The table below lists the minimum direct gap and mean nearest-neighbour distance of 7 crystals of space group C2/m, all calculated with PBEsol in VASP.

| crystal | minimum direct gap (eV) | mean nearest-neighbour distance (Å) |
|---|---|---|
| GaIn3N4 | 1.0 | 2.194 |
| AlInS3 | 1.0 | 2.397 |
| Rb2CuAuO2 | 1.2 | 2.188 |
| Zn4SiSnO8 | 1.4 | 1.902 |
| K3GaO3 | 2.8 | 2.191 |
| Ca2LaTaO6 | 3.6 | 2.099 |
| Sc2Ti2O7 | 3.8 | 1.871 |

Looking down the mean nearest-neighbour distance column, the largest value belongs to AlInS3 (2.397 Å) and the smallest to Sc2Ti2O7 (1.871 Å). If you sort the crystals by mean nearest-neighbour distance, the minimum direct gap generally falls as you go, if not at every single step. K3GaO3 goes against this: its mean nearest-neighbour distance is larger than that of Rb2CuAuO2 (2.191 Å against 2.188 Å), yet its minimum direct gap is larger (2.8 eV against 1.2 eV). Compare Rb2CuAuO2 with K3GaO3: the mean nearest-neighbour distance is almost equal, 2.188 Å against 2.191 Å, while the minimum direct gap is 1.2 eV against 2.8 eV.